Point defects in crystals that contain chlorine: distance to the site's neighbours, maximum atomic spin moment and gap between filled and empty levels

This table gives calculated distance to the site's neighbours, maximum atomic spin moment and gap between filled and empty levels for 11 point defects in crystals that contain chlorine. The method is PBE+D3(BJ), and the calculations were done in the unnamed plane-wave code.

```
crystal    crystal structure                                                                defect  mean distance to neighbours (Å)  max. spin moment of an atom (μB)  gap between filled and empty levels (eV)
CaMgCl4                 C2/m                                            Se-doped, cell of 36 atoms                           2.7458                             0.501                                      0.58
MgZnCl4                 C2/m   In-doped, +1.6% biaxial strain in the (100) plane, cell of 36 atoms                           2.7270                             0.311                                      0.25
ScCl3                    R-3  Se-doped, +1.5% biaxial strain in the (0001) plane, cell of 32 atoms                           2.6789                             0.542                                      0.81
SbI3Cl8                  P-1                                            Se-doped, cell of 36 atoms                           2.4842                             0.374                                      0.39
HfTiCl8                   P2                                            Nb-doped, cell of 40 atoms                           2.4360                             0.489                                      0.04
Al2PBrCl2               P2/m                                            Ti-doped, cell of 24 atoms                           2.4161                             0.693                                      0.36
CuHClF                   R3m    Co-doped, −1% biaxial strain in the (0001) plane, cell of 32 atoms                           2.3394                             1.829                                      0.10
Cd2BrCl3                P3m1                                             O-doped, cell of 24 atoms                           2.2882                             0.789                                      0.29
CdCl2                  P-4m2                                            Cu-doped, cell of 24 atoms                           2.2565                             0.511                                      0.31
Ir2Br3Cl3                 Pm                                             S-doped, cell of 32 atoms                           2.2486                             0.298                                      0.49
HfNCl                   R-3m   C-doped, +1.6% biaxial strain in the (0001) plane, cell of 24 atoms                           2.1845                             0.364                                      0.32
```

The distance to the site's neighbours and the gap between filled and empty levels show no clear relation in this table. Among these crystals, Se-doped CaMgCl4 has the largest distance to the site's neighbours (2.7458 Å) and C-doped HfNCl the smallest distance to the site's neighbours (2.1845 Å).